# Computed minimum direct gaps of crystals of four elements

We calculate the minimum direct gaps of 16 crystals of four elements with HSE06, using VASP 6.6.1, and collect the results in the table below. We first relax all structures with PBEsol and then run the calculations on them. The column for the mean atomic mass follows from each formula and needs no calculation.

| crystal | structure | minimum direct gap (eV) | mean atomic mass (u) |
|---|---|---|---|
| ZrGe2SnO8 | Cmmm | 3.6 | 40.3 |
| Rb2KAlF6 | Fm-3m | 8.9 | 35.1 |
| SrSc2ZrO6 | P2_1/c | 4.5 | 36.5 |
| Zr2HfTiO8 | I-4 | 5.2 | 44.7 |
| Sr3ZrHf2O9 | P4/mmm | 5.4 | 57.0 |
| Al2GaInSb4 | Pmm2 | 1.3 | 90.7 |
| CsKPb2I6 | P4/mmm | 1.9 | 134.8 |
| Na2TiMoO6 | R3 | 3.3 | 28.6 |
| Cd6TeSe4S | P3m1 | 0.8 | 95.8 |
| Mg3HgSe2S2 | P3m1 | 2.2 | 61.9 |
| Al6SbAs3P2 | Cm | 1.8 | 47.5 |
| TaPb2AsO6 | Pmm2 | 1.4 | 76.6 |
| InCdSbS | R3m | 0.3 | 95.3 |
| CsSO2F | Pnma | 6.3 | 43.2 |
| KScTi2O6 | I-42m | 3.5 | 27.6 |
| Zr2SiSnO8 | Pmmm | 3.3 | 38.1 |

The minimum direct gap and the mean atomic mass tend to run in opposite directions: where the minimum direct gap is larger, the mean atomic mass is usually lower. A case that does not fit is the comparison of Sr3ZrHf2O9 (minimum direct gap 5.4 eV, mean atomic mass 57.0 u) with Na2TiMoO6 (minimum direct gap 3.3 eV, mean atomic mass 28.6 u), where the larger minimum direct gap is accompanied by a higher mean atomic mass. Rb2KAlF6 has the largest minimum direct gap in the table (8.9 eV), and InCdSbS has the smallest minimum direct gap (0.3 eV). Averaging over the 3 crystals that contain antimony, we obtain a minimum direct gap of 1.1 eV. The remaining crystals average 3.9 eV.